### Table of elastic constant C33, elastic constant C11, volume per atom and maximum zone-centre phonon frequency without LO shift, crystals that contain zirconium

Listed: elastic constant C33, elastic constant C11, volume per atom and maximum zone-centre phonon frequency without LO shift of 16 crystals that contain zirconium. All values were calculated with PET-OMat-S in UPET 0.3.1.

| crystal | structure | C33 (GPa) | C11 (GPa) | volume per atom (Å³) | max. phonon at Γ, no LO shift (cm⁻¹) |
|---|---|---|---|---|---|
| ZrWN2 | P-3m1 | 663 | 479.53 | 11.181 | 760.78 |
| ZrTiN2 | P4/mmm | 504 | 425.95 | 11.024 | 536.91 |
| Zr2Ta3CrN6 | P3m1 | 501 | 390.12 | 11.164 | 611.94 |
| ZrMoN2 | R-3m | 455 | 403.53 | 11.021 | 550.17 |
| Zr2W2C3 | R3m | 420 | 416.60 | 12.836 | 649.00 |
| ZrNb4AlN6 | P3m1 | 397 | 381.07 | 10.823 | 640.94 |
| Zr2RuN3 | P-3m1 | 369 | 458.61 | 11.192 | 532.61 |
| Zr4NbCrN6 | P-3m1 | 340 | 415.15 | 11.333 | 522.07 |
| Zr2BC | P-3m1 | 303 | 308.74 | 13.823 | 525.36 |
| Zr3Co3SiGe2 | P-62m | 252 | 226.75 | 15.299 | 329.13 |
| Zr2Fe4SnC | P4/mmm | 242 | 234.74 | 13.378 | 286.99 |
| ZrHf | WC type | 188 | 161.94 | 22.902 | 117.26 |
| ZrAgGe2 | P4/nmm | 130 | 148.51 | 18.385 | 204.65 |
| Li5Zr2 | R-3m | 59 | 48.34 | 19.333 | 411.32 |
| Zr2InS3 | P-3m1 | 38 | 108.04 | 22.263 | 363.62 |
| ZrPdTe4 | P-3m1 | 28 | 75.69 | 28.549 | 217.53 |

The highest maximum zone-centre phonon frequency without LO shift in the table is found for ZrWN2 (760.78 cm⁻¹), the lowest for ZrHf (117.26 cm⁻¹). Where the maximum zone-centre phonon frequency without LO shift is higher, the elastic constant C33 is mostly higher too. Zr2W2C3 and ZrTiN2 run against this. Zr2W2C3 has the higher maximum zone-centre phonon frequency without LO shift (649.00 cm⁻¹ against 536.91 cm⁻¹), but its elastic constant C33, 420 GPa, is lower than the 504 GPa of ZrTiN2. A mean maximum zone-centre phonon frequency without LO shift of 593.63 cm⁻¹ is found for the 7 crystals that contain nitrogen, against 344.98 cm⁻¹ for the rest.